Debye temperature and Young's modulus calculated for crystals of two elements

Calculations with PET-OMat-S, run in UPET, gave the Debye temperature and Young's modulus of 8 crystals of two elements, which are listed in the table.

```
crystal           elastic Debye temperature (K)  Young's modulus (GPa)
SiGe9 (Imm2)                              348.6                 105.96
ScTe (NiAs type)                          268.1                  81.35
ZnCo (NiAs type)                          347.8                 130.04
MnMo3 (R-3m)                              416.4                 240.70
Co3Pd (Pmmm)                              423.1                 213.99
ZrS (NiAs type)                           538.1                 251.20
Cd7Pd3 (Im-3m)                            103.4                  17.74
Nb2Cu3 (P4/nmm)                           293.4                 107.94
```

A higher Debye temperature tended to go with a higher Young's modulus in this set. The tendency did not hold for SiGe9 and ZnCo. Although the Debye temperature of SiGe9 was higher (348.6 K, compared with 347.8 K), its Young's modulus came out lower (105.96 GPa, compared with 130.04 GPa). Of the crystals in the table, ZrS had the highest Young's modulus, at 251.20 GPa, and Cd7Pd3 the lowest Young's modulus, at 17.74 GPa.